Results for crystals that contain rhodium: bulk modulus and elastic constant C44

The following table summarises the bulk modulus and elastic constant C44 obtained so far for 9 crystals that contain rhodium. Every value comes from a calculation with PBEsol, run in GPAW 26.7.0.

```
crystal,bulk modulus (GPa),C44 (GPa)
NbCo2Rh (P4/mmm),267,189.3
TiAl2Rh (P3m1),125,64.3
HfRh3B (Pm-3m),243,93.1
LiAl2Rh (Heusler),127,101.9
Ta2Al3Rh (P6_3/mmc),187,114.3
Al2FeRh (Heusler),201,128.5
NbRhIr2 (P4/mmm),324,245.1
MnRh (CsCl type),206,124.7
RhW (WC type),316,145.9
```

Of all the entries, NbRhIr2 shows the highest elastic constant C44, namely 245.1 GPa, and TiAl2Rh the lowest, namely 64.3 GPa. The table suggests that a higher elastic constant C44 goes, more often than not, with a higher bulk modulus.

This tendency does not hold everywhere. Ta2Al3Rh has a higher elastic constant C44 than HfRh3B (114.3 GPa against 93.1 GPa), yet its bulk modulus of 187 GPa is lower than the 243 GPa of HfRh3B. The 4 crystals that contain aluminium have a mean elastic constant C44 of 102.2 GPa, against 159.6 GPa for the remaining ones.